Maximum shift of a host atom and density of states near the Fermi level for a set of point defects in crystals that contain hafnium

The table lists the maximum shift of a host atom and density of states near the Fermi level of 9 point defects in crystals that contain hafnium, calculated with PBE in VASP 6.6.1.

| crystal | crystal structure | defect | max. shift of a host atom (Å) | DOS within 0.4 eV of the Fermi level (states/eV per atom) |
|---|---|---|---|---|
| Zr2HfTiSi8 | Cm | Ti-on-Zr antisite, cell of 24 atoms | 0.067 | 0.28 |
| ZrHfTiN3 | I4mm | Zr vacancy, cell of 29 atoms | 0.144 | 0.30 |
| HfN | rock salt | Hf vacancy, cell of 31 atoms | 0.056 | 0.29 |
| Hf5N5O2 | C2/m | Hf vacancy (next to 5 N and 1 O), cell of 35 atoms | 0.316 | 0.09 |
| Hf2SnC | P6_3/mmc | C vacancy, cell of 31 atoms | 0.061 | 0.43 |
| Hf4CN3 | Pm-3m | C vacancy, cell of 31 atoms | 0.062 | 0.32 |
| Hf3TiN4 | I4/mmm | Ti vacancy, cell of 31 atoms | 0.096 | 0.32 |
| HfTiSi4 | Amm2 | Ti vacancy, −2.4% biaxial strain in the (010) plane, cell of 29 atoms | 0.162 | 0.26 |
| Hf4CS2N | P-3m1 | B interstitial, cell of 33 atoms | 1.357 | 0.25 |

A larger maximum shift of a host atom generally goes with a lower density of states near the Fermi level, although not in every case. The Ti vacancy in Hf3TiN4 and the Hf vacancy in HfN run against this tendency. The Ti vacancy in Hf3TiN4 has the larger maximum shift of a host atom of the two (0.096 Å against 0.056 Å), yet its density of states near the Fermi level is higher (0.32 states/eV per atom against 0.29 states/eV per atom). The maximum shift of a host atom is largest for the B interstitial in Hf4CS2N and smallest for the Hf vacancy in HfN.